## Densities of states near the Fermi level of crystals of space group Pmm2, calculated values

I computed the densities of states near the Fermi level for 11 crystals of space group Pmm2 with WC, using Quantum ESPRESSO, and collect the results in the following table. Before these calculations, I relaxed the crystal structures with r2SCAN. I obtained the mean atomic mass from the formula of each crystal, not from the calculations.

| crystal | DOS within 0.2 eV of the Fermi level (states/eV per atom) | mean atomic mass (u) |
|---|---|---|
| CoPdBiAs | 0.757 | 112 |
| Nb3AlAgMo3 | 1.086 | 88 |
| TaNb3As2N2 | 0.200 | 80 |
| ZrWC2 | 0.762 | 75 |
| TiTa2VSi4 | 0.471 | 72 |
| CoPdAsP | 0.560 | 68 |
| VWN2 | 0.471 | 66 |
| TaVN2 | 0.099 | 65 |
| Nb3MoN4 | 0.279 | 54 |
| Al2In2PN3 | 0.078 | 45 |
| NbVN2 | 0.138 | 43 |

The density of states near the Fermi level is highest for Nb3AlAgMo3, with 1.086 states/eV per atom, and lowest for Al2In2PN3, with 0.078 states/eV per atom. Crystals with a higher density of states near the Fermi level mostly have a higher mean atomic mass as well. I note an exception in CoPdAsP and TaNb3As2N2: CoPdAsP has the higher density of states near the Fermi level (0.560 states/eV per atom, against 0.200 states/eV per atom for TaNb3As2N2), while its mean atomic mass of 68 u is lower than the 80 u of TaNb3As2N2. The density of states near the Fermi level is nearly the same for CoPdBiAs and ZrWC2 (0.757 states/eV per atom and 0.762 states/eV per atom), yet their mean atomic masses differ clearly: 112 u and 75 u. The mean density of states near the Fermi level is 0.211 states/eV per atom among the 6 crystals that contain nitrogen and 0.727 states/eV per atom among the others.